## Table of mean nearest-neighbour distance and work function: films with (001) faces

This memo covers 13 films with (001) faces. Their mean nearest-neighbour distance and work function were calculated with the unnamed plane-wave code using PBE, and the results are tabulated below.

```
crystal        crystal structure                    film  mean nearest-neighbour distance (Å)  work function (eV)
Ni2RuSi6(001)               Immm                   5.8 Å                                2.332                 5.0
Ni(001)                      fcc                  10.6 Å                                2.456                 4.9
WP(001)                     Pnma                   9.4 Å                                2.457                 4.8
NiSi(001)                   Pnma                   8.5 Å                                2.283                 4.5
WMo(001)                    Imma                   4.5 Å                                2.581                 4.5
AlCu(001)                   C2/m                  21.6 Å                                2.524                 4.4
ZrSi2(001)                  Cmcm                   9.2 Å                                2.540                 4.3
CuAgSn(001)               I4/mmm                  12.8 Å                                2.738                 4.3
HfTiSi4(001)                C2/m                   7.2 Å                                2.493                 4.3
InAuSn(001)                 C2/m                  11.6 Å                                2.855                 4.1
Ga3InPt2(001)                  –  8 Å, In at the surface                                2.618                 4.1
HfVN2(001)                  Pmmn                  10.2 Å                                2.126                 3.6
HfN(001)               rock salt                   9.1 Å                                2.196                 2.3
```

Ni2RuSi6(001) shows the largest work function in the table, at 5.0 eV, whilst HfN(001) shows the smallest, at 2.3 eV. The mean nearest-neighbour distance and the work function do not appear to be related in any consistent way here. Averaged over the 3 crystals that contain hafnium, the work function is 3.4 eV. For the others the mean is 4.5 eV.